## Minimum direct gaps in crystals of four elements

Using VASP and the r2SCAN+rVV10 method, we computed the minimum direct gaps for 12 crystals of four elements, and the table gathers them in one place. The atomic positions and cell shapes come from an earlier relaxation with PBE, a different method from the one used for the values themselves. Only the mean atomic mass does not come from the calculations, since it is determined by the formula.

| crystal | structure | minimum direct gap (eV) | mean atomic mass (u) |
|---|---|---|---|
| SrCu2SnSe4 | Ama2 | 0.587 | 81.16 |
| Sc4CdAs4S | R3m | 1.663 | 62.40 |
| LaYCr2O6 | R3 | 2.435 | 42.78 |
| KLaTi2O6 | P4/mmm | 2.476 | 36.97 |
| Sr2ZrTiO6 | P4/mmm | 2.489 | 41.03 |
| Al2GaInO6 | Cm | 2.566 | 33.45 |
| HfSnPb2O6 | P4mm | 2.921 | 80.76 |
| HfTiPb2O6 | P4mm | 3.248 | 73.68 |
| Mg2VAlO6 | Cc | 3.347 | 22.25 |
| ZrHfSnO6 | P3m1 | 3.496 | 53.82 |
| LaYAl2O6 | I-42m | 4.159 | 37.78 |
| La2LuAlO6 | R-3 | 4.993 | 57.58 |

In this table, the mean atomic mass and the minimum direct gap show no clear relation to each other. The largest minimum direct gap belongs to La2LuAlO6 (4.993 eV), while SrCu2SnSe4 has the smallest (0.587 eV). The 4 crystals that contain aluminium have a mean minimum direct gap of 3.766 eV, while the rest average 2.414 eV.